Computed maximum atomic spin moments of crystals with the spinel structure

What you see in the table are the maximum atomic spin moments of 8 crystals with the spinel structure, calculated with r2SCAN using the unnamed code. We took the structures as relaxed with PBE and did not relax them again. We didn't compute the mean atomic mass. It is set by the formula of each crystal.

```
crystal,mean atomic mass (u),max. spin moment of an atom (μB)
Ti2GeO4,33.19,0.7
CaNi2Se4,67.62,0.9
Cr2GeO4,34.37,2.5
ZnCr2S4,42.52,2.8
GeFe2O4,35.47,3.5
MnRh2O4,46.39,4.0
CaMn2Se4,66.55,4.0
Mn2GeO4,35.21,4.2
```

The maximum atomic spin moment and the mean atomic mass seem unrelated for these crystals, at least in any way the table makes clear. Of all the crystals here, Mn2GeO4 has the largest maximum atomic spin moment, at 4.2 μB, and Ti2GeO4 has the smallest, at 0.7 μB. Group the crystals into those that contain manganese, 3 of them, and the others. The mean maximum atomic spin moment is 4.1 μB for the first group and 2.1 μB for the second.